**Crystals that contain nitrogen: band gap and effective hole mass**

Below are LDA (VWN) results for 20 crystals that contain nitrogen. The calculations were run in FLEUR MaX-R8.1 and give the band gap and effective hole mass of each crystal. Before these calculations, all structures had been relaxed with PBEsol.

```
crystal     structure  band gap (eV)  hole mass (mₑ)
ScAl2N3          P3m1          2.849           1.724
HfSi5N8         F-43m          3.156           1.391
Ca2ZnN2        I4/mmm          0.659           0.766
ScAlInN3         P3m1          1.581           0.706
ScAlGaN3         P3m1          1.248           0.679
AlN          wurtzite          4.204           0.669
YInN2            R-3m          1.669           0.619
YScGaN3          Imm2          0.847           0.599
ScAl5N6          C2/m          2.514           0.562
Sc3Al2InN6       P3m1          0.479           0.551
YAl2InN4         P3m1          1.353           0.479
Sc4AlGaN6        C2/m          0.592           0.437
YScN2            P3m1          1.165           0.436
GaN          wurtzite          1.945           0.418
ScInN2           R-3m          1.784           0.409
Sc3InN4          R-3m          0.557           0.384
Y2GaN3         I4/mmm          0.583           0.358
LuScInN3         I4mm          0.329           0.324
YAlN2          P4/mmm          0.503           0.230
GaInN2           P3m1          0.369           0.166
```

The effective hole mass of ScAl2N3 is the largest in this set, at 1.724 mₑ. At the other end, GaInN2 has an effective hole mass of 0.166 mₑ. The band gap generally increases with the effective hole mass. This holds for most, though not necessarily all, of the crystals. Compare Ca2ZnN2 with GaN. The effective hole mass is 0.766 mₑ for Ca2ZnN2 and 0.418 mₑ for GaN. The band gap, however, is 0.659 eV for Ca2ZnN2 and 1.945 eV for GaN, so that of Ca2ZnN2 is smaller. The effective hole mass of ScAl5N6 (0.562 mₑ) is close to that of Sc3Al2InN6 (0.551 mₑ). The band gap, however, is 2.514 eV for ScAl5N6 and 0.479 eV for Sc3Al2InN6.

Calculations of this kind do not show whether all of these crystals can be made. Some of them exist only on paper.